## Density of states near the Fermi level and maximum atomic spin moment of films that contain iron

This table covers 15 films that contain iron. For each one it gives the density of states near the Fermi level and maximum atomic spin moment. We calculated these with PW91, using SIESTA. The crystal structures were relaxed with PBEsol before these calculations.

```
crystal,crystal structure,film,DOS within 0.2 eV of the Fermi level (states/eV per atom),max. spin moment of an atom (μB)
FeCo3Ni3Pd2(11-20),–,"8 Å, Fe at the surface",1.14,3.31
Fe2CoRh(110),P4/mmm,6.1 Å,0.68,3.09
FeNi3(100),I4/mmm,3.5 Å,1.17,3.03
Fe3Pt(111),Cu3Au type,8.5 Å,1.16,2.90
InFeCo2(110),Heusler,8.3 Å,0.91,2.85
FeNi(101),P4/mmm,10.1 Å,0.83,2.81
Fe3Co(110),P4/mmm,7.9 Å,0.74,2.78
FeMo2(11-20),CdI2 type,6.5 Å,0.97,2.65
GaFe3(0001),P6_3/mmc,8.2 Å,0.71,2.51
FeCoIr(0001),–,"12 Å, Ir at the surface",1.21,2.33
Fe2Ni2AsP(11-20),R-3m,3.7 Å,0.57,2.32
CsFe2As2(101),I4/mmm,3.6 Å,0.73,2.29
FeGe(001),P2_13,4.6 Å,0.83,2.20
Fe2TeSe(11-20),P-6m2,7.8 Å,1.33,2.09
FeMoSi2(100),P2_1,14.0 Å,0.78,1.67
```

The largest maximum atomic spin moment belongs to FeCo3Ni3Pd2(11-20), with 3.31 μB. The smallest maximum atomic spin moment belongs to FeMoSi2(100), with 1.67 μB. We see no clear link between the density of states near the Fermi level and the maximum atomic spin moment here. Taking only the 5 crystals that contain cobalt, the mean maximum atomic spin moment is 2.87 μB. Taking all the others, it is 2.45 μB.